The values in the table are the density and volume per atom of 6 crystals of space group C2/m, each calculated with LDA in Quantum ESPRESSO.

```
crystal     density (g/cm³)  volume per atom (Å³)
TaSb2                 10.84                21.677
TaAs2                 10.54                17.364
TaP2                   8.79                15.301
InCu3Rh2O6             7.10                11.830
Ba8Bi4NF               6.47                36.048
Se                     6.14                21.347
```

Across these crystals, the density and the volume per atom appeared to vary independently. Density equals the mean atomic mass divided by the volume per atom. With the mass in u and the volume in Å³, multiplying by 1.6605 gave the density in g/cm³. Among these crystals, Ba8Bi4NF had the largest volume per atom, at 36.048 Å³, and InCu3Rh2O6 the smallest, at 11.830 Å³. Because LDA usually underestimates volumes slightly, the densities it gives are usually a little high.